We consider here 9 crystals of space group P-4m2 that contain phosphorus, whose lattice parameter c, volume per atom and band gap were computed with revTPSS in VASP 6.6.1 and are listed in the table that follows.

| crystal | c (Å) | volume per atom (Å³) | band gap (eV) |
|---|---|---|---|
| In2SbP | 6.244 | 30.31 | 0.0 |
| In2AsP | 6.016 | 27.20 | 0.2 |
| Ga2SbP | 5.799 | 24.25 | 0.2 |
| AlInP2 | 5.699 | 23.01 | 1.6 |
| GaInP2 | 5.729 | 22.97 | 1.0 |
| InAuP2 | 4.287 | 21.84 | 0.0 |
| Al2AsP | 5.582 | 21.74 | 1.2 |
| Ga2AsP | 5.574 | 21.54 | 1.2 |
| In2PN | 5.431 | 20.46 | 0.0 |

The volume per atom is largest for In2SbP, with 30.31 Å³, and smallest for In2PN, with 20.46 Å³. On the whole, crystals with a larger volume per atom also have a larger lattice parameter c, though the tendency is not without exceptions. Compare InAuP2 with Ga2AsP: the volume per atom is larger for InAuP2 (21.84 Å³, against 21.54 Å³), whereas the lattice parameter c is smaller (4.287 Å, against 5.574 Å).